# Computed mean nearest-neighbour distance, formation energy and band gap for crystals of space group R3 that contain sulfur

For 10 crystals of space group R3 that contain sulfur, the mean nearest-neighbour distance, formation energy and band gap were calculated with PBEsol using VASP, and the results are given in the following table. The column of mean atomic mass followed from the formula alone and was not part of the calculated results.

| crystal | mean nearest-neighbour distance (Å) | formation energy (eV/atom) | mean atomic mass (u) | band gap (eV) |
|---|---|---|---|---|
| Hg3SeS2 | 2.5654 | −0.18 | 124 | 0.00 |
| Ni4Sb3S5 | 2.3083 | −0.36 | 63 | 0.00 |
| Li2MoGeS6 | 2.3145 | −0.60 | 37 | 0.00 |
| SnAsPS6 | 2.3087 | −0.11 | 46 | 0.00 |
| SnSbPS6 | 2.3319 | −0.16 | 52 | 0.00 |
| Ni3SO6 | 1.7905 | −0.79 | 30 | 0.36 |
| SnBiPS6 | 2.3469 | −0.20 | 61 | 0.43 |
| ZrCdAu6S6 | 2.3702 | −0.29 | 113 | 0.56 |
| KLiTa2S6 | 2.4254 | −0.98 | 60 | 0.61 |
| CaTiSb2S6 | 2.5066 | −0.92 | 52 | 0.68 |

No crystal in the table exceeded SnAsPS6 in formation energy (−0.11 eV/atom), and none fell below KLiTa2S6 (−0.98 eV/atom). On the whole, where the band gap was larger, the formation energy was lower. This tendency did not hold for SnBiPS6 and Li2MoGeS6. Although SnBiPS6 had the larger band gap (0.43 eV against 0.00 eV), its formation energy of −0.20 eV/atom was higher than the −0.60 eV/atom of Li2MoGeS6. Another such case was found for ZrCdAu6S6 and Ni3SO6. Of the two, ZrCdAu6S6 had the larger band gap, at 0.56 eV compared with 0.36 eV for Ni3SO6, but its formation energy was higher, at −0.29 eV/atom against −0.79 eV/atom. For the 3 crystals in the table that contain phosphorus, the formation energy averaged −0.16 eV/atom. The remaining crystals averaged −0.59 eV/atom. Each step down the group in the series SnAsPS6 −0.11 eV/atom, SnSbPS6 −0.16 eV/atom, SnBiPS6 −0.20 eV/atom brought a decrease in the formation energy.